Below you will find maximum zone-centre phonon frequency without LO shift, elastic constant C12 and mean nearest-neighbour distance of 7 crystals of space group P-6m2 that contain tin. The numbers come from PET-OMat-S calculations run in UPET 0.3.1.

| crystal | max. phonon at Γ, no LO shift (cm⁻¹) | C12 (GPa) | mean nearest-neighbour distance (Å) |
|---|---|---|---|
| InCuSn2 | 177.2 | 50.30 | 2.769 |
| Ni2CuSn | 278.2 | 125.64 | 2.432 |
| Hf6GaSn | 161.8 | 169.50 | 3.071 |
| Ni7Sn4 | 263.2 | 144.12 | 2.514 |
| Cu3Au3Sn2 | 185.9 | 117.62 | 2.759 |
| Zr6GaSn | 208.8 | 85.70 | 3.079 |
| LaCeRu2Sn2 | 194.8 | 183.99 | 2.890 |

- The highest elastic constant C12 in the table belongs to LaCeRu2Sn2, at 183.99 GPa, and the lowest to InCuSn2, at 50.30 GPa.
- Knowing the maximum zone-centre phonon frequency without LO shift of a crystal here tells you little about its elastic constant C12.
- Crystals that contain copper (3 of them) average 97.85 GPa in elastic constant C12, compared with 145.83 GPa for the remainder.